# Exercise on crystals that contain silicon: Poisson's ratio, density, estimated Vickers hardness and minimum optical phonon frequency

Using UPET 0.3.1 at the PET-MAD-S 1.6 level, we computed the Poisson's ratio, density, estimated Vickers hardness and minimum optical phonon frequency of 11 crystals that contain silicon. The table collects these results.

| crystal | Poisson's ratio | density (g/cm³) | estimated Vickers hardness (GPa) | min. optical phonon at Γ (cm⁻¹) |
|---|---|---|---|---|
| Si4Ge4SnC (Cm) | 0.2369 | 4.48 | 8.26 | 75 |
| Si5CN8 (I-4) | 0.2409 | 3.54 | 26.47 | 283 |
| Si7Ge3 (R3m) | 0.2441 | 3.30 | 7.67 | 61 |
| Si7Ge3C4 (R3m) | 0.2460 | 3.86 | 11.53 | 63 |
| SiSnC (P3m1) | 0.2488 | 5.08 | 9.82 | 78 |
| Si7Ge4Sn (Cm) | 0.2528 | 3.80 | 6.81 | 52 |
| Si6Ge7Sn (R3m) | 0.2573 | 4.22 | 6.42 | 36 |
| Si2Ge2SnC (Cm) | 0.2613 | 4.91 | 7.90 | 87 |
| Si3Ge4Sn3 (R3m) | 0.2739 | 4.77 | 4.86 | 35 |
| Si6Ge3Sn7 (Pm) | 0.2763 | 4.70 | 4.47 | 26 |
| Si7Ge2Sn7 (P3m1) | 0.2887 | 4.57 | 4.29 | 20 |

The Poisson's ratio is highest for Si7Ge2Sn7, at 0.2887, and lowest for Si4Ge4SnC, at 0.2369. Crystals with a higher Poisson's ratio mostly have a lower estimated Vickers hardness, although this is a tendency rather than a strict rule. Si7Ge3C4 and Si4Ge4SnC go against this. The Poisson's ratio is higher for Si7Ge3C4 (0.2460) than for Si4Ge4SnC (0.2369), whereas the estimated Vickers hardness of Si7Ge3C4, 11.53 GPa, is higher than that of Si4Ge4SnC, 8.26 GPa.